Degree of spin polarisation near the Fermi level, density of states near the Fermi level and maximum atomic spin moment of crystals that contain cobalt

For 10 crystals that contain cobalt the calculated degree of spin polarisation near the Fermi level, density of states near the Fermi level and maximum atomic spin moment are given below. The calculations used vdW-DF-cx and were run in SIESTA. These calculations start from structures relaxed earlier with PBE. The mean atomic mass is fixed by the formula and is not an output of the calculations.

```
crystal	structure	degree of spin polarisation (%)	mean atomic mass (u)	DOS within 0.2 eV of the Fermi level (states/eV per atom)	max. spin moment of an atom (μB)
Al5CoAg2	P-3m1	3.9	51.20	0.452	0.539
Mn3CoSi4	R3	9.0	42.01	0.732	0.488
Mn3Co2Ni	P-3m1	78.1	56.90	0.755	3.206
ZrHfCo6B	P4mm	50.9	70.46	0.813	0.635
Al4Co2WMo	Pmm2	4.8	63.20	0.829	0.572
TiAlCoIr	P4mm	0.1	81.50	0.837	0.360
CoNiPt	Imm2	62.9	104.24	0.998	1.804
FeCo4	Immm	67.9	58.32	1.016	2.603
Co3Cu2	Immm	68.9	60.78	1.063	1.593
CoRu2	CdI2 type	2.8	87.02	1.462	1.041
```

- In most pairs of crystals, the one with the larger maximum atomic spin moment also has the higher degree of spin polarisation near the Fermi level.
- For CoRu2 and Mn3CoSi4 the order is different: CoRu2 has the larger maximum atomic spin moment (1.041 μB versus 0.488 μB), while its degree of spin polarisation near the Fermi level (2.8 %) is lower than that of Mn3CoSi4 (9.0 %).
- The 3 crystals that contain aluminium have a mean degree of spin polarisation near the Fermi level of 2.9 %, the others one of 48.6 %.
- The highest degree of spin polarisation near the Fermi level in the table belongs to Mn3Co2Ni (78.1 %), the lowest to TiAlCoIr (0.1 %).